### Exercise on crystals of two elements: mean nearest-neighbour distances

Using GPAW at the RPBE level, we computed the mean nearest-neighbour distances of 14 crystals of two elements. The table collects these results. The column with the mean atomic mass comes straight from the formula, not from the calculations.

```
crystal    structure  mean atomic mass (u)  mean nearest-neighbour distance (Å)
AlCo           P2_13                  43.0                                 2.40
Si3Ge          P-4m2                  39.2                                 2.40
TiN        rock salt                  30.9                                 2.14
SiO2          P3_221                  20.0                                 1.64
ZrN        NiAs type                  52.6                                 2.31
VAl3          I4/mmm                  33.0                                 2.69
SiC             Pmma                  20.0                                 1.77
BaSi2      CdI2 type                  64.5                                 2.77
Si5Ge           P3m1                  35.5                                 2.39
GaAs     zinc blende                  72.3                                 2.52
BSb        CsCl type                  66.3                                 2.78
NbMo            R-3m                  94.4                                 2.76
Si3Sn           P3m1                  50.7                                 2.45
InP        rock salt                  72.9                                 2.79
```

Of the crystals in the table, InP has the largest mean nearest-neighbour distance, 2.79 Å, and SiO2 has the smallest, 1.64 Å. Compare the mean atomic mass with the mean nearest-neighbour distance: where one is higher, the other is usually larger too. ZrN and VAl3 go against this. The mean atomic mass is higher for ZrN (52.6 u) than for VAl3 (33.0 u), whereas the mean nearest-neighbour distance of ZrN, 2.31 Å, is smaller than that of VAl3, 2.69 Å.